Films with (101) faces compared by minimum direct gap, electron affinity and ionisation energy

The table lists the minimum direct gap, electron affinity and ionisation energy of 8 films with (101) faces. All values were calculated with HSE06@PBE in GPAW. The crystal structures were relaxed with PBE beforehand.

\begin{tabular}{lrrrrr}
\hline
crystal & crystal structure & film & minimum direct gap (eV) & electron affinity (eV) & ionisation energy (eV) \\
\hline
KInTe2(101) & I4/mcm & 11.4 Å & 2.1 & 3.3 & 5.272 \\
SnO2(101) & rutile & 10.8 Å & 2.0 & 6.6 & 8.583 \\
Cs2SnI4Br2(101) & I4/mmm & 20.5 Å & 1.3 & 5.0 & 6.317 \\
In2CdSe4(101) & I-42m & 15.9 Å & 1.6 & 4.8 & 6.383 \\
ZnIn2Se4(101) & I-42m & 10.5 Å & 1.8 & 4.6 & 6.386 \\
Bi2SO2(101) & I4/mmm & 7.4 Å & 2.9 & 2.7 & 5.558 \\
HfO2(101) & P4\_2/nmc & 11.9 Å & 6.1 & 2.0 & 7.985 \\
Bi2SeO2(101) & I4/mmm & 3.7 Å & 2.7 & 3.3 & 5.702 \\
\hline
\end{tabular}

Minimum direct gap and electron affinity mostly run in opposite directions. A larger minimum direct gap usually comes with a smaller electron affinity. An exception is SnO2(101). Its minimum direct gap of 2.0 eV is larger than the 1.6 eV of In2CdSe4(101). Its electron affinity of 6.6 eV is larger than the 4.8 eV of In2CdSe4(101).